**Table of change in volume per atom and distance to the site's neighbours for point defects in crystals that contain oxygen**

This table covers change in volume per atom and distance to the site's neighbours for 14 point defects in crystals that contain oxygen. The numbers come from calculations. They were run in the unnamed code with r2SCAN.

| crystal | crystal structure | defect | change in volume (%) | mean distance to neighbours (Å) |
|---|---|---|---|---|
| Mg3ZnO4 | Cmmm | Bi-doped, cell of 48 atoms | 5.16 | 2.32 |
| ZnAlNO | Pmc2_1 | Cl-doped, cell of 32 atoms | 5.09 | 2.32 |
| ZrO2 | Pca2_1 | 25% Cd | 4.50 | 2.33 |
| CaAl2O4 | P2_1/m | 3.12% P | 3.96 | 2.23 |
| Hf2WMoO10 | Cm | 10% N | 3.17 | 2.09 |
| RuO2 | rutile | 12.5% Zr | 3.08 | 2.07 |
| BaRuO3 | R-3m | In-doped, cell of 30 atoms | 2.93 | 2.16 |
| PbO2 | Pa-3 | S-doped, cell of 48 atoms | 1.76 | 2.54 |
| La2O3 | Ia-3 | Ba-doped, cell of 40 atoms | 1.16 | 2.66 |
| Ca3SnO | Pm-3m | 12.5% Bi | 0.08 | 3.45 |
| Si3GeO8 | Immm | Al-doped, cell of 48 atoms | −0.26 | 1.86 |
| Ba2Sr2RuMoO8 | Amm2 | Ca-doped, cell of 42 atoms | −0.42 | 2.68 |
| Ta2O5 | Pmmn | 25% Pt | −1.08 | 1.96 |
| Zn3CdO4 | P3m1 | 16.7% Al | −2.58 | 1.87 |

Bi-doped Mg3ZnO4 has the largest change in volume per atom in the table, at 5.16 %. Zn3CdO4 with 16.7% Al has the smallest, at −2.58 %. Compare the distance to the site's neighbours with the change in volume per atom. No clear pattern appears.